**Computed outward shift of the neighbours and maximum shift of a host atom of point defects in crystals that contain scandium**

This entry collects outward shift of the neighbours and maximum shift of a host atom of 10 point defects in crystals that contain scandium, each obtained with SevenNet-l3i5 in SevenNet.

| crystal | crystal structure | defect | mean outward shift of neighbours (Å) | max. shift of a host atom (Å) |
|---|---|---|---|---|
| ScAl2 | cubic Laves | Al vacancy, cell of 23 atoms | -0.09 | 0.11 |
| Sc3Al2N5 | R-3m | Al vacancy, cell of 39 atoms | 0.14 | 0.14 |
| Sc5Al3N8 | P-6m2 | Al-on-Sc antisite (site 3 of 3), cell of 48 atoms | -0.13 | 0.15 |
| ScSe | NiAs type | Se vacancy, cell of 35 atoms | -0.16 | 0.19 |
| Sc2Al2InN5 | Cm | N vacancy (next to 2 Al, 2 In and 2 Sc), cell of 29 atoms | 0.01 | 0.24 |
| LaScTa2O8 | Cm | O vacancy (site 4 of 8), cell of 23 atoms | 0.16 | 0.25 |
| Sc2AlGaO6 | R3 | Al vacancy, cell of 39 atoms | 0.22 | 0.25 |
| Sc4Al3InN8 | C2/m | N vacancy (next to 4 Al and 2 Sc), cell of 47 atoms | 0.17 | 0.27 |
| LaSc2S4I | P4/mmm | S vacancy, cell of 31 atoms | 0.20 | 0.33 |
| ScFeBi2O6 | R3 | Bi vacancy (site 2 of 2), cell of 29 atoms | 0.21 | 0.43 |

Crystals with a larger maximum shift of a host atom mostly have a larger outward shift of the neighbours as well, though not without exception. The Se vacancy in ScSe and the Al vacancy in ScAl2 go against this tendency: the Se vacancy in ScSe has the larger maximum shift of a host atom (0.19 Å against 0.11 Å), yet its outward shift of the neighbours is smaller (-0.16 Å against -0.09 Å).